For 15 selenium-doped crystals I computed the substitution energy, change in volume per atom and distance to the site's neighbours using SevenNet-0 as implemented in SevenNet. The values are collected below.

\begin{tabular}{lrrrrr}
\hline
crystal & crystal structure & defect & substitution energy (eV) & change in volume (\%) & mean distance to neighbours (Å) \\
\hline
NbO & Pm-3m & Se-doped, cell of 24 atoms & 4.9 & 5.0 & 2.4115 \\
Si5GeN8 & Pm & Se-doped, cell of 28 atoms & 4.5 & 4.4 & 2.3494 \\
PbF2 & R-3m & Se-doped, −3\% biaxial strain in the (111) plane, cell of 24 atoms & 4.4 & 7.7 & 3.0856 \\
Zr3O & P6\_322 & Se-doped, cell of 24 atoms & 4.2 & 3.9 & 2.4991 \\
Hf3O & R-3c & Se-doped, cell of 32 atoms & 4.1 & 3.3 & 2.4627 \\
TaNb2N3 & P-6m2 & Se-doped, cell of 24 atoms & 3.8 & 5.0 & 2.4461 \\
Zn2BiSbO6 & R-3 & Se-doped, cell of 30 atoms & 2.7 & 4.8 & 2.5667 \\
Hf3TiC2N2 & P4mm & Se-doped, cell of 32 atoms & 2.7 & 3.9 & 2.4563 \\
BaMgCl2F2 & Cm & Se-doped, cell of 24 atoms & 2.6 & 0.7 & 2.6086 \\
YSc2N3 & P-3m1 & Se-doped, cell of 24 atoms & 1.8 & 5.4 & 2.5100 \\
WP & I4\_1md & Se-doped, cell of 36 atoms & 0.7 & 2.5 & 2.6625 \\
FeAsS & P2\_1/c & Se-doped, cell of 36 atoms & 0.2 & 0.3 & 2.4155 \\
GaAlAs2 & P-4m2 & Se-doped, cell of 32 atoms & -0.4 & 0.0 & 2.5332 \\
Al5GaAs3P3 & Cm & Se-doped, cell of 24 atoms & -0.4 & -0.1 & 2.5298 \\
Al4SbAs3 & Pmm2 & Se-doped, cell of 32 atoms & -1.0 & -1.7 & 2.5186 \\
\hline
\end{tabular}

I see the change in volume per atom and the substitution energy rising together in most cases: a crystal with a larger change in volume per atom usually has a higher substitution energy. Compare Se-doped YSc2N3 with Se-doped Zr3O: the first has the larger change in volume per atom (5.4 % against 3.9 %) and still the lower substitution energy (1.8 eV against 4.2 eV). The largest change in volume per atom here belongs to Se-doped PbF2, at 7.7 %. At the other end is Se-doped Al4SbAs3, with −1.7 %. The 4 crystals that contain arsenic have a mean change in volume per atom of −0.4 %, the others one of 4.2 %. All defects here are neutral. Their energies refer to exchanging atoms with the pure elements.